# Crystals of three elements: computed minimum direct gaps

Using Quantum ESPRESSO at the revPBE level, we obtain the minimum direct gaps of 9 crystals of three elements, listed in the table. We first relax all structures with PBEsol and then run the calculations on them. The mean atomic mass does not come from the calculations. It follows from the formula.

| crystal | structure | minimum direct gap (eV) | mean atomic mass (u) |
|---|---|---|---|
| MgNb2O6 | Pbcn | 3.73 | 34.0 |
| YAlS3 | Imma | 1.30 | 42.4 |
| Zr3HfO8 | Pmm2 | 4.33 | 48.3 |
| HfTiO4 | P4/nbm | 3.12 | 48.4 |
| HfTiO4 | P-42_1m | 2.56 | 48.4 |
| LaFeO3 | R-3c | 0.71 | 48.6 |
| W2MoO9 | P-3m1 | 0.64 | 50.6 |
| SnSeS | Cm | 0.54 | 76.6 |
| Cs4PdPt | R-3m | 1.08 | 138.9 |

Crystals with a larger minimum direct gap mostly have a lower mean atomic mass. HfTiO4 (P4/nbm) departs from this tendency. Its minimum direct gap is larger than that of YAlS3 (3.12 eV against 1.30 eV), but its mean atomic mass is higher (48.4 u against 42.4 u). Averaging over the 3 crystals that contain hafnium, we obtain a minimum direct gap of 3.34 eV. The remaining crystals average 1.33 eV. The largest value of the minimum direct gap belongs to Zr3HfO8 (4.33 eV) and the smallest to SnSeS (0.54 eV).